Crystals that contain barium, with computed density, shear modulus and formation energy

The table below lists the density, shear modulus and formation energy of 11 crystals that contain barium, as calculated with PBE in VASP 6.6.1.

\begin{tabular}{lrrrr}
\hline
crystal & structure & density (g/cm³) & shear modulus (GPa) & formation energy (eV/atom) \\
\hline
BaHg & CsCl type & 7.6 & 13 & -0.5324 \\
BaCd2Sb2 & P-3m1 & 6.0 & 17 & -0.5472 \\
BaCd3S4 & Pm-3m & 5.1 & 22 & -0.7036 \\
Ba6BiSbN2 & P-6m2 & 5.6 & 8 & -0.8000 \\
BaIrO3 & cubic perovskite & 9.2 & 57 & -1.4605 \\
BaYbPBr & R3m & 5.4 & 17 & -1.5922 \\
BaZnSbF & P4/nmm & 5.8 & 13 & -1.8119 \\
BaSrTiSnO6 & Pmm2 & 5.9 & 81 & -2.6506 \\
BaTiAlBO6 & R3 & 3.9 & 23 & -2.8503 \\
BaZr2PbO6 & P4/mmm & 6.9 & 83 & -2.8776 \\
BaSrZrTiO6 & Pmmm & 5.6 & 93 & -3.2056 \\
\hline
\end{tabular}

- The highest shear modulus in the table is found for BaSrZrTiO6, at 93 GPa, and the lowest shear modulus for Ba6BiSbN2, at 8 GPa.
- On the whole, a higher shear modulus is accompanied by a lower formation energy, though some exceptions occur.
- The trend does not hold for BaCd3S4 and BaZnSbF: although BaCd3S4 has the higher shear modulus of the two (22 GPa against 13 GPa), its formation energy of −0.7036 eV/atom is higher than the −1.8119 eV/atom of BaZnSbF.
- Likewise, the tendency is not followed by BaCd2Sb2 and Ba6BiSbN2. For BaCd2Sb2, a shear modulus of 17 GPa is found, against 8 GPa for Ba6BiSbN2, while the formation energy of BaCd2Sb2 (−0.5472 eV/atom) is higher than that of Ba6BiSbN2 (−0.8000 eV/atom).
- The table may be divided into the 5 crystals that contain oxygen and the others. The mean shear modulus is 67 GPa in the first group and 15 GPa in the second.

Volumes calculated with PBE are usually slightly larger than measured ones, so the densities come out slightly too low. These calculations say nothing about whether each crystal can be made. Some of the crystals considered exist only on paper.